# Crystals of space group P-62m that contain cobalt and their calculated mean nearest-neighbour distance and density

The mean nearest-neighbour distance and density given here for 8 crystals of space group P-62m that contain cobalt were obtained by calculation, with SevenNet-l3i5 as the method and SevenNet 0.13.0 as the code. The mean atomic mass is taken from the chemical formula and does not depend on the calculations.

| crystal | mean nearest-neighbour distance (Å) | density (g/cm³) | mean atomic mass (u) |
|---|---|---|---|
| MnCoP | 2.2612 | 7.113 | 48.28 |
| Co2NiPdP2 | 2.2807 | 8.027 | 57.49 |
| Ti3Co3Si2Ge | 2.4107 | 6.282 | 49.91 |
| CoPdGe | 2.4324 | 9.575 | 79.33 |
| Nb3Co3SiGe2 | 2.4562 | 8.234 | 69.87 |
| ZrCoP | 2.4664 | 7.023 | 60.38 |
| HfGaCo | 2.5739 | 11.092 | 102.38 |
| Sc6CoTe2 | 2.8391 | 4.960 | 64.87 |

Of the crystals in the table, Sc6CoTe2 has the largest mean nearest-neighbour distance, at 2.8391 Å, and MnCoP the smallest mean nearest-neighbour distance, at 2.2612 Å. As a broad tendency, the crystals with a larger mean nearest-neighbour distance are also the ones with a higher mean atomic mass, though not in every case. The comparison between ZrCoP and CoPdGe departs from this pattern, since ZrCoP has the larger mean nearest-neighbour distance, 2.4664 Å against 2.4324 Å, while its mean atomic mass is lower, 60.38 u against 79.33 u.